# Table of calculated band gap, ionisation energy and electron affinity for films with (001) faces

The table lists the calculated band gap, ionisation energy and electron affinity of 9 films with (001) faces. All values were obtained with PBEsol+D3(BJ) in GPAW 26.7.0. The crystal structures were relaxed beforehand with PBE.

| crystal | crystal structure | film | band gap (eV) | ionisation energy (eV) | electron affinity (eV) |
|---|---|---|---|---|---|
| SnSe2(001) | Fd-3m | 8.3 Å | 0.3 | 5.479 | 5.179 |
| Sn(001) | diamond | 10.0 Å, H-capped | 0.4 | 4.867 | 4.468 |
| MgZnO2(001) | – | 9 Å, Zn at the surface | 1.3 | 4.669 | 3.402 |
| KNaTe(001) | Pnma | 18.7 Å | 1.8 | 3.593 | 1.786 |
| Mg2ZnSnO4(001) | – | 9 Å, Sn at the surface | 1.8 | 4.617 | 2.770 |
| CsI3(001) | Pnma | 15.7 Å | 1.9 | 6.084 | 4.181 |
| CaO(001) | rock salt | 19.4 Å | 3.1 | 4.141 | 1.076 |
| MgSiO3(001) | C2/c | 5.0 Å | 3.1 | 5.758 | 2.622 |
| MgO(001) | rock salt | 8.5 Å | 3.6 | 5.308 | 1.734 |

The band gap is largest for MgO(001) (3.6 eV) and smallest for SnSe2(001) (0.3 eV). Where the electron affinity is larger, the band gap is mostly smaller. This trend is not followed by CsI3(001) and KNaTe(001). For CsI3(001), the electron affinity is 4.181 eV and the band gap is 1.9 eV, while for KNaTe(001) they are 1.786 eV and 1.8 eV. Thus the electron affinity of CsI3(001) is larger, but its band gap is larger. When the crystals are divided according to whether they contain tin, the mean band gap is 0.8 eV for the 3 that do and 2.5 eV for those that do not.